Calculated minimum direct gaps of crystals that contain zinc

The following values of minimum direct gaps for 7 crystals that contain zinc are calculated, not measured. The calculations used HSE06 as implemented in VASP. Before these calculations, the structures had been relaxed using r2SCAN. Unlike the other columns, the mean atomic mass is fixed by the formula and was not calculated.

| crystal | structure | minimum direct gap (eV) | mean atomic mass (u) |
|---|---|---|---|
| ZnCdHgSe3 | Imm2 | 1.065 | 103 |
| Zn2SiSnAs4 | I-4 | 1.374 | 72 |
| Zn2CdSeS2 | P3m1 | 2.302 | 64 |
| ZnSiAs2 | I-42d | 1.799 | 61 |
| HfZnO3 | R-3 | 6.024 | 58 |
| ZnAg2SiS4 | Pmn2_1 | 2.585 | 55 |
| Zn3CdS4 | P-4m2 | 2.903 | 55 |

On the whole, the mean atomic mass tends to be lower where the minimum direct gap is larger. HfZnO3 does not follow this pattern: its minimum direct gap is larger than that of ZnAg2SiS4 (6.024 eV against 2.585 eV), yet its mean atomic mass is higher (58 u against 55 u). The largest minimum direct gap here belongs to HfZnO3 (6.024 eV), and the smallest to ZnCdHgSe3 (1.065 eV).